Formation energy, mean nearest-neighbour distance and density across crystals that contain bismuth

The table lists the formation energy, mean nearest-neighbour distance and density of 11 crystals that contain bismuth, which we calculate with PET-OMat-S+D3(BJ) in UPET 0.3.1. Unlike the other columns, the mean atomic mass comes directly from the formula rather than from the calculations.

\begin{tabular}{lrrrr}
\hline
crystal & formation energy (eV/atom) & mean atomic mass (u) & mean nearest-neighbour distance (Å) & density (g/cm³) \\
\hline
Bi2TeSe2 (R-3m) & -0.3080 & 140.70 & 2.9476 & 7.751 \\
Bi6Te4Se3S2 (Cm) & -0.3299 & 137.69 & 2.9457 & 7.603 \\
Bi3SbTe3Se3 (R3m) & -0.2820 & 136.84 & 2.9831 & 7.442 \\
BiSbTe3 (R-3m) & -0.1735 & 142.71 & 3.0599 & 7.183 \\
BiSbSe3 (Pnma) & -0.3269 & 113.53 & 2.7445 & 7.027 \\
BiSbSe3 (Cc) & -0.2473 & 113.53 & 2.7136 & 7.021 \\
In5BiSb4 (R3m) & 0.0008 & 127.01 & 2.8431 & 5.893 \\
BiSbS2Br2 (Pmn2\_1) & -0.7035 & 92.44 & 2.7155 & 5.791 \\
BiSb3S4Br4 (Pm) & -0.6757 & 85.18 & 2.6849 & 5.373 \\
BiBr3 (P-3) & -1.0141 & 112.17 & 2.8800 & 4.935 \\
Al5BiSb4 (R3m) & -0.0035 & 83.09 & 2.6713 & 4.644 \\
\hline
\end{tabular}

The data show a broad trend in which the mean atomic mass is higher where the mean nearest-neighbour distance is larger. Compared with BiSbSe3 (Pnma), BiBr3 has a larger mean nearest-neighbour distance (2.8800 Å against 2.7445 Å) but a lower mean atomic mass (112.17 u against 113.53 u), contrary to the trend. With 3.0599 Å, BiSbTe3 tops the table in mean nearest-neighbour distance, and Al5BiSb4 comes last with 2.6713 Å.